**Table of maximum gap near the Fermi level and change in volume per atom for point defects in crystals that contain selenium**

This table covers 9 point defects in crystals that contain selenium. For each it gives maximum gap near the Fermi level and change in volume per atom, as calculated with PBE+D3(BJ) using VASP 6.6.1.

```
crystal,crystal structure,defect,max. gap near the Fermi level (eV),change in volume (%)
Bi2Se3,R-3m,"8.33% Cl, −1% biaxial strain in the (0001) plane",0.42,0.514
BiSb3Te4Se2,R3m,11.1% Mg,0.38,-1.375
WSe2,P6_3/mmc,"Br-doped, cell of 24 atoms",0.64,-0.264
Li3LaSeC,P3m1,"P-doped, cell of 24 atoms",1.37,-0.843
HfSnSe4,P-3m1,"Cl-doped, cell of 24 atoms",0.38,-0.861
SeS,P2,8.33% Sb,0.58,-1.402
WMo3Se7S,P3m1,"I-doped, cell of 36 atoms",0.39,0.959
W4Te3Se5,P3m1,11.1% I,0.36,-0.136
GaInSeS,P3m1,8.33% As,0.22,0.295
```

The maximum gap near the Fermi level ranges from 0.22 eV for GaInSeS with 8.33% As to 1.37 eV for P-doped Li3LaSeC. No clear link between maximum gap near the Fermi level and change in volume per atom appears in these data.